The table lists the mean nearest-neighbour distance and surface energy of 16 films that contain tantalum, calculated with SevenNet-0 in SevenNet.

| crystal | crystal structure | film | mean nearest-neighbour distance (Å) | surface energy (J/m²) |
|---|---|---|---|---|
| Ta2BP(11-20) | R-3m | 5.0 Å | 2.31 | 2.559 |
| Ta2VC3(010) | Immm | 6.5 Å | 2.12 | 1.629 |
| TaW(100) | P2/m | 9.4 Å | 2.64 | 3.385 |
| TaWMo2(010) | Cmm2 | 11.4 Å | 2.70 | 2.452 |
| TaBO4(110) | I4_1/amd | 6.6 Å | 1.58 | 1.370 |
| TaInO4(010) | P2/c | 11.6 Å | 1.97 | 0.676 |
| TaAlO4(110) | C2/m | 10.9 Å | 1.85 | 0.794 |
| Ta2WSi6(001) | C222 | 19.6 Å | 2.56 | 1.567 |
| HfTa2O6(10-10) | P-3m1 | 6.3 Å | 2.00 | 0.654 |
| Ta2CS(11-20) | R-3m | 4.9 Å | 2.23 | 1.495 |
| Ba2LaTaO6(010) | C2/m | 9.1 Å | 2.17 | 0.997 |
| Ta2C(11-20) | R-3m | 7.7 Å | 2.13 | 3.057 |
| TaC(110) | rock salt | 15.7 Å | 2.19 | 2.743 |
| LaTaO4(001) | P2_1/c | 3.8 Å | 1.98 | 0.672 |
| Ta2SeC(11-20) | P-6m2 | 6.4 Å | 2.25 | 1.269 |
| TaBiO4(110) | I4_1/amd | 5.3 Å | 1.93 | 0.531 |

- As a tendency, crystals whose mean nearest-neighbour distance is larger also have a higher surface energy.
- An exception is Ta2WSi6(001): its mean nearest-neighbour distance is larger than that of Ta2C(11-20) (2.56 Å against 2.13 Å), yet its surface energy is lower (1.567 J/m² against 3.057 J/m²).
- At the extremes of surface energy stand TaW(100) with 3.385 J/m² and TaBiO4(110) with 0.531 J/m².